## Crystals that contain ruthenium: net spin moment per atom and degree of spin polarisation near the Fermi level

This table holds net spin moment per atom and degree of spin polarisation near the Fermi level for 8 crystals that contain ruthenium, each obtained from r2SCAN calculations run in the unnamed plane-wave code. Structures were relaxed beforehand with PBE.

```
crystal    structure  net moment per atom (μB)  degree of spin polarisation (%)
NiAgRu          Fmm2                      0.72                            47.27
Ni3Ru           R-3m                      0.63                            32.78
Ag2Ir3Ru5       Cmmm                      0.49                             8.03
SrRu2PbO6       P4mm                      0.42                            65.56
SrRuO3          Imma                      0.40                            99.22
FeRuBi2O6         R3                      0.40                            74.49
TiRuO4          Cmmm                      0.33                            91.69
RuSnPb2O6     P4/mmm                      0.20                            89.26
```

Crystals with a larger net spin moment per atom mostly have a lower degree of spin polarisation near the Fermi level. Compare NiAgRu with Ag2Ir3Ru5: net spin moment per atom 0.72 μB and 0.49 μB, degree of spin polarisation near the Fermi level 47.27 % and 8.03 %. Here the larger net spin moment per atom comes with the higher degree of spin polarisation near the Fermi level.

Another case is SrRuO3 against RuSnPb2O6. The net spin moment per atom is 0.40 μB for SrRuO3 and 0.20 μB for RuSnPb2O6, so SrRuO3 has the larger net spin moment per atom. Its degree of spin polarisation near the Fermi level, however, is higher, at 99.22 % compared with 89.26 % for RuSnPb2O6. Averaged over the 5 crystals that contain oxygen, the net spin moment per atom is 0.35 μB. The remaining entries average 0.61 μB. The net spin moment per atom is largest for NiAgRu at 0.72 μB and smallest for RuSnPb2O6 at 0.20 μB.